**Crystals of space group P-43m that contain selenium: lattice thermal conductivity at 300 K, lattice parameter a and effective hole mass**

The numbers in this table are calculated, not measured: lattice thermal conductivity at 300 K, lattice parameter a and effective hole mass for 6 crystals of space group P-43m that contain selenium, from r2SCAN runs in VASP.

| crystal | lattice thermal conductivity at 300 K (W/(m K)) | a (Å) | hole mass (mₑ) |
|---|---|---|---|
| MgBe3Se4 | 30.1 | 5.37 | 0.5 |
| Mg3BeSe4 | 20.9 | 5.75 | 0.6 |
| Mg3ZnSe4 | 16.1 | 5.87 | 0.5 |
| Cd4Se3S | 8.4 | 6.07 | 0.3 |
| Cd4TeSe3 | 5.4 | 6.24 | 0.2 |
| Cd4Te3Se | 4.8 | 6.45 | 0.2 |

Of all crystals in the table, Cd4Te3Se has the largest lattice parameter a (6.45 Å) and MgBe3Se4 the smallest lattice parameter a (5.37 Å). The ranking by lattice parameter a is the ranking by lattice thermal conductivity at 300 K turned upside down, for every crystal.